## Exercise: maximum gap near the Fermi level and outward shift of the neighbours for a set of point defects in crystals that contain tellurium

We calculated the maximum gap near the Fermi level and outward shift of the neighbours for 11 point defects in crystals that contain tellurium with rev-vdW-DF2 in VASP. The results are given in the table.

| crystal | crystal structure | defect | max. gap near the Fermi level (eV) | mean outward shift of neighbours (Å) |
|---|---|---|---|---|
| W2Te2SeS | P3m1 | S-on-Se antisite, cell of 24 atoms | 0.4 | −0.03 |
| ScGe2SbTe5 | P3m1 | Sb-on-Ge antisite (site 1 of 2), cell of 36 atoms | 0.2 | 0.08 |
| WMoTe2Se2 | P-6m2 | W-on-Te antisite, cell of 24 atoms | 0.4 | −0.20 |
| WMoTeSe3 | P3m1 | Mo-on-W antisite (next to 3 Se and 3 Te), cell of 36 atoms | 0.3 | 0.00 |
| GeSb2Te2Se2 | R3m | Sb vacancy (site 2 of 2), cell of 27 atoms | 0.5 | −0.03 |
| WTeSe | P3m1 | Te-on-Se antisite (site 3 of 4), cell of 36 atoms | 0.5 | 0.11 |
| GeBi2Te2Se2 | R3m | Te-on-Se antisite (6-fold site), cell of 28 atoms | 0.4 | 0.09 |
| Mo2TeSeS2 | P3m1 | Te-on-S antisite (site 2 of 2), cell of 24 atoms | 0.4 | 0.08 |
| GeBi3SbTe7 | P3m1 | Bi-on-Te antisite (site 2 of 7), cell of 36 atoms | 0.3 | −0.03 |
| W4Te7Se | Pm | Te vacancy (site 6 of 7), cell of 23 atoms | 0.3 | −0.14 |
| Sc2Ge2Te5 | P-3m1 | Sc-on-Ge antisite, cell of 36 atoms | 0.7 | −0.03 |

At one end of the range stood the Te-on-Se antisite in WTeSe, with an outward shift of the neighbours of 0.11 Å, the largest outward shift of the neighbours in the table. At the other end stood the W-on-Te antisite in WMoTe2Se2, with −0.20 Å. Comparing the columns for maximum gap near the Fermi level and outward shift of the neighbours revealed no clear tendency in either direction.